Below are the basal-plane product of resistivity and mean free path, net spin moment per atom and maximum zone-centre phonon frequency without LO shift of 6 crystals of three elements. The values come from PBE calculations done in VASP, not from measurement.

```
crystal           basal-plane product of resistivity and mean free path (×10⁻¹⁶ Ω m²)  net moment per atom (μB)  max. phonon at Γ, no LO shift (cm⁻¹)
Mn2CoNi (P4/mmm)                                                                9.781                      2.21                                 283.1
Co2AgIr (P4/mmm)                                                                6.592                      1.19                                 227.9
CoNiCu (I4mm)                                                                   6.484                      0.74                                 260.6
CoNiB2 (P4/mmm)                                                                 6.761                      0.17                                 439.9
NbVC2 (P-6m2)                                                                  10.872                      0.16                                 743.2
Al2CoIr (P4/mmm)                                                               17.109                      0.06                                 432.6
```

Al2CoIr has the largest basal-plane product of resistivity and mean free path in the table, 17.109 ×10⁻¹⁶ Ω m², and CoNiCu the smallest, 6.484 ×10⁻¹⁶ Ω m². As a rule, the maximum zone-centre phonon frequency without LO shift tends to be higher where the basal-plane product of resistivity and mean free path is larger.

Compare Mn2CoNi and CoNiB2: Mn2CoNi has a larger basal-plane product of resistivity and mean free path, 9.781 ×10⁻¹⁶ Ω m² against 6.761 ×10⁻¹⁶ Ω m², and still its maximum zone-centre phonon frequency without LO shift of 283.1 cm⁻¹ is lower than the 439.9 cm⁻¹ of CoNiB2. Averaged over the 3 crystals that contain nickel, the basal-plane product of resistivity and mean free path is 7.675 ×10⁻¹⁶ Ω m². For the rest it is 11.524 ×10⁻¹⁶ Ω m².